Calculated with rSCAN in VASP, the band gap and volume per atom of 6 crystals of space group P-43m that contain nitrogen are collected in the table below.

```
crystal,band gap (eV),volume per atom (Å³)
ScIn3N4,1.451,15.30
InB3N4,3.869,8.03
AlB3N4,4.185,6.94
AlIn3N4,0.881,14.09
GaIn3N4,0.303,14.46
ScB3N4,3.314,7.79
```

With 15.30 Å³, ScIn3N4 has the largest volume per atom listed, while AlB3N4 has the smallest at 6.94 Å³. Crystals with a larger volume per atom mostly have a smaller band gap.

Compared with AlIn3N4, ScIn3N4 has the larger volume per atom (15.30 Å³ against 14.09 Å³), yet its band gap, at 1.451 eV against 0.881 eV, is larger. Averaged over the 3 crystals that contain boron, the volume per atom is 7.59 Å³. For the rest it is 14.62 Å³.